Below are 6 crystals that contain hafnium with their effective electron mass and minimum direct gap. The values come from calculations with revPBE, run in SIESTA. Before these calculations, all crystal structures had been relaxed with PBE. The mean atomic mass needs no calculation. The formula alone fixes it.

| crystal | mean atomic mass (u) | electron mass (mₑ) | minimum direct gap (eV) |
|---|---|---|---|
| Ba2SrHf3O9 (P4/mmm) | 69.4 | 0.48 | 3.89 |
| BaHfSO2 (P4mm) | 76.0 | 0.57 | 2.85 |
| HfAl2PbO6 (Imm2) | 53.6 | 1.16 | 3.43 |
| CaHfAl2O6 (Imm2) | 36.9 | 1.18 | 4.22 |
| ZrHfO4 (P2_1) | 55.6 | 1.52 | 3.75 |
| BaHfAl2O6 (Imm2) | 46.6 | 1.66 | 3.93 |

Crystals with a larger effective electron mass mostly have a lower mean atomic mass. One exception is BaHfSO2 against Ba2SrHf3O9. BaHfSO2 has the larger effective electron mass (0.57 mₑ against 0.48 mₑ), but its mean atomic mass is higher: 76.0 u against 69.4 u.